Listed below are the bulk modulus, transverse speed of sound and maximum zone-centre phonon frequency without LO shift of 8 crystals that contain nitrogen, as calculated using PET-OMat-S and the UPET code.

\begin{tabular}{lrrrr}
\hline
crystal & structure & bulk modulus (GPa) & transverse speed of sound (km/s) & max. phonon at Γ, no LO shift (cm⁻¹) \\
\hline
V3CN2 & Immm & 293.61 & 4.88 & 698.9 \\
Sc4Ga3N7 & C2/m & 186.44 & 4.62 & 664.8 \\
InSiCN & P3m1 & 156.56 & 4.42 & 795.5 \\
Sc4In3N7 & C2/m & 178.98 & 4.26 & 586.5 \\
HfTiN2 & P4/mmm & 261.16 & 3.79 & 533.2 \\
ScGaInN3 & Imm2 & 137.10 & 3.21 & 616.3 \\
Al2InAs2N & I-4m2 & 80.25 & 2.77 & 434.1 \\
Mn6PtIrN2 & P4/mmm & 89.56 & 2.37 & 582.5 \\
\hline
\end{tabular}

The bulk modulus ranges from 80.25 GPa for Al2InAs2N to 293.61 GPa for V3CN2. The bulk modulus tends to be higher where the transverse speed of sound is higher, although the trend is not strict. An exception is InSiCN: its transverse speed of sound (4.42 km/s) is higher than that of HfTiN2 (3.79 km/s), yet its bulk modulus (156.56 GPa) is lower than that of HfTiN2 (261.16 GPa).